**Table of Young's modulus and elastic constant C33 for crystals that contain zirconium**

This table covers 11 crystals that contain zirconium. Its columns hold the Young's modulus and elastic constant C33, which we obtain from MACE-MPA-0 calculations in MACE. The formula fixes the mean atomic mass, so no calculation enters it.

```
crystal             Young's modulus (GPa)  C33 (GPa)  mean atomic mass (u)
Zr2HfNb2O10 (R-3m)                    241        316                 47.12
ZrSnPb2O6 (P4/mmm)                    192        267                 72.03
ZrHf4C4O (R3m)                        395        439                 86.92
Mg2ZrTiO6 (R3)                        193        219                 28.37
Sr2ZrTaO6 (P4/mmm)                    198        314                 54.34
ZrO2 (I4_1/amd)                        82        190                 41.07
ZrC (NiAs type)                       352        398                 51.62
ZrGeO4 (I-4m2)                        144        229                 37.98
Zr2FePt3 (R-3m)                       225        321                137.26
Ba2ZrHfN4 (P4mm)                      100        143                 75.05
Zr3Hf3C2N2 (R32)                      261        377                 86.12
```

Crystals with a higher Young's modulus mostly have a higher elastic constant C33 as well. Zr2HfNb2O10 and Zr2FePt3 break the tendency. The Young's modulus is higher for Zr2HfNb2O10 (241 GPa, against 225 GPa), while the elastic constant C33 is lower for Zr2HfNb2O10 (316 GPa, against 321 GPa).

The mean elastic constant C33 comes to 405 GPa for the 3 crystals that contain carbon, against 250 GPa for the rest. We find the highest elastic constant C33 for ZrHf4C4O, at 439 GPa, and the lowest elastic constant C33 for Ba2ZrHfN4, at 143 GPa.